Crystals that contain oxygen: longitudinal speed of sound, volume per atom and density

The longitudinal speed of sound, volume per atom and density given here for 18 crystals that contain oxygen are computed values. They come from SevenNet-0 calculations carried out with SevenNet 0.13.0. Calculations of this kind do not show whether all of these crystals can be made. Some of them exist only on paper.

<table>
<tr><th>crystal</th><th>longitudinal speed of sound (km/s)</th><th>volume per atom (Å³)</th><th>density (g/cm³)</th></tr>
<tr><td>ScRuBi2O6 (R3)</td><td>4.069</td><td>13.370</td><td>8.197</td></tr>
<tr><td>Mg2HfGeO6 (R3)</td><td>6.357</td><td>10.909</td><td>6.024</td></tr>
<tr><td>Cd4HgO5 (I4/m)</td><td>4.521</td><td>13.951</td><td>8.691</td></tr>
<tr><td>AlInCu2O4 (C2/m)</td><td>5.995</td><td>12.265</td><td>5.633</td></tr>
<tr><td>HfO2 (P2_1/c)</td><td>5.372</td><td>11.631</td><td>10.017</td></tr>
<tr><td>MgZnCd4O6 (Cm)</td><td>4.800</td><td>15.291</td><td>5.750</td></tr>
<tr><td>K2TiTeO6 (Amm2)</td><td>6.965</td><td>12.920</td><td>4.494</td></tr>
<tr><td>ZrHfGe2O8 (C2/m)</td><td>5.784</td><td>11.686</td><td>6.429</td></tr>
<tr><td>Cs2CuAuO2 (C2/m)</td><td>2.171</td><td>29.180</td><td>5.295</td></tr>
<tr><td>Cd2GeSnO6 (R3)</td><td>5.322</td><td>12.706</td><td>6.694</td></tr>
<tr><td>SrCaPt3O8 (R3m)</td><td>4.802</td><td>14.186</td><td>7.572</td></tr>
<tr><td>Ba3CaMg2B3O9F3 (R3)</td><td>5.149</td><td>14.577</td><td>3.982</td></tr>
<tr><td>SrPbO3 (Imma)</td><td>4.632</td><td>15.488</td><td>7.351</td></tr>
<tr><td>LuScTaNbO8 (P2)</td><td>5.702</td><td>12.380</td><td>6.950</td></tr>
<tr><td>LiTaNbAgO6 (C2)</td><td>4.062</td><td>13.648</td><td>5.897</td></tr>
<tr><td>NbVSn2O8 (Immm)</td><td>6.612</td><td>12.118</td><td>5.815</td></tr>
<tr><td>Mg4ZnNi3O8 (P-6m2)</td><td>6.279</td><td>11.456</td><td>4.228</td></tr>
<tr><td>LiTi2InO6 (R3)</td><td>6.466</td><td>11.152</td><td>4.668</td></tr>
</table>

- The longitudinal speed of sound of K2TiTeO6 is the highest in this set, at 6.965 km/s. At the other end, Cs2CuAuO2 has a longitudinal speed of sound of 2.171 km/s.
- There is an inverse tendency between longitudinal speed of sound and volume per atom. Crystals with a higher longitudinal speed of sound mostly show a smaller volume per atom.
- An example against the trend is K2TiTeO6. Its longitudinal speed of sound of 6.965 km/s exceeds the 5.372 km/s of HfO2. Its volume per atom of 12.920 Å³ is nonetheless larger than that of HfO2, which is 11.631 Å³.
- The tendency also fails for MgZnCd4O6 compared with LiTaNbAgO6. The longitudinal speed of sound is 4.800 km/s for MgZnCd4O6 and 4.062 km/s for LiTaNbAgO6, so MgZnCd4O6 has the higher longitudinal speed of sound. The volume per atom is 15.291 Å³ for MgZnCd4O6 and 13.648 Å³ for LiTaNbAgO6, so that of MgZnCd4O6 is larger.